Maximum gap near the Fermi level and maximum atomic spin moment were calculated for 8 point defects in crystals that contain oxygen with PBE0 in VASP and are collected below. Relaxation was done separately, with PBEsol.

| crystal | crystal structure | defect | max. gap near the Fermi level (eV) | max. spin moment of an atom (μB) |
|---|---|---|---|---|
| HfSiO4 | F-43m | Al-doped, cell of 24 atoms | 5.927 | 0.159 |
| Mg2SiO4 | spinel | Ga-doped, cell of 28 atoms | 5.615 | 0.202 |
| Mg2ZnO3 | P-3m1 | Zn vacancy, +3% biaxial strain in the (0001) plane, cell of 23 atoms | 4.031 | 0.218 |
| Lu2O3 | P-3m1 | Pb-doped, −1.5% biaxial strain in the (0001) plane, cell of 30 atoms | 3.234 | 0.287 |
| Ba2SrP2O8 | R-3m | Ba vacancy, cell of 25 atoms | 5.673 | 0.311 |
| Sc2TaNbO8 | P2 | Hf-doped, cell of 24 atoms | 4.617 | 0.369 |
| TiO2 | P4_2/mnm | P-doped, cell of 24 atoms | 2.557 | 0.377 |
| Ba3Hf2SnO9 | P4/mmm | 11.1% N | 2.553 | 0.609 |

Of all entries, Al-doped HfSiO4 has the largest maximum gap near the Fermi level and Ba3Hf2SnO9 with 11.1% N the smallest (5.927 eV and 2.553 eV). Crystals with a larger maximum gap near the Fermi level mostly have a smaller maximum atomic spin moment. The Ba vacancy in Ba2SrP2O8 and the Zn vacancy in Mg2ZnO3 go against the trend. Maximum gap near the Fermi level: 5.673 eV and 4.031 eV. Maximum atomic spin moment: 0.311 μB and 0.218 μB, so the maximum atomic spin moment of the Ba vacancy in Ba2SrP2O8 is larger. Pair P-doped TiO2/Ba3Hf2SnO9 with 11.1% N. Maximum gap near the Fermi level: 2.557 eV/2.553 eV, nearly equal. Maximum atomic spin moment: 0.377 μB/0.609 μB, clearly apart.